## Crystals that contain cadmium: density and mean nearest-neighbour distance

The density and mean nearest-neighbour distance of 10 crystals that contain cadmium were calculated with VASP at the PBEsol level and are collected in the table. The mean atomic mass column is derived from the formula and is not a result of the runs.

| crystal | density (g/cm³) | mean nearest-neighbour distance (Å) | mean atomic mass (u) |
|---|---|---|---|
| MgCdSi4Sn2O12 (C2) | 4.59 | 1.749 | 34 |
| Mg3CdSn2O8 (Imm2) | 5.36 | 2.058 | 39 |
| AlCdCuO3 (P3m1) | 6.61 | 2.048 | 42 |
| Mg2ZnCd2HgO6 (Cm) | 6.28 | 2.023 | 53 |
| Zn2Cd3S5 (I4/mmm) | 5.69 | 2.584 | 63 |
| Zn4CdSe4S (Imm2) | 5.26 | 2.413 | 72 |
| Cd4TeSe3 (P3m1) | 5.69 | 2.658 | 102 |
| Cd2HgTe2S (Imm2) | 6.36 | 2.688 | 119 |
| CdPb4Se5 (I4/mmm) | 8.11 | 2.893 | 134 |
| ZnCdAu2 (P2/m) | 13.95 | 2.831 | 143 |

Crystals with a higher mean atomic mass tend to have a larger mean nearest-neighbour distance as well. One exception is Mg2ZnCd2HgO6, whose mean atomic mass of 53 u is higher than the 39 u of Mg3CdSn2O8, whilst its mean nearest-neighbour distance, 2.023 Å, is smaller than 2.058 Å. The largest mean nearest-neighbour distance belongs to CdPb4Se5 (2.893 Å), the smallest mean nearest-neighbour distance to MgCdSi4Sn2O12 (1.749 Å).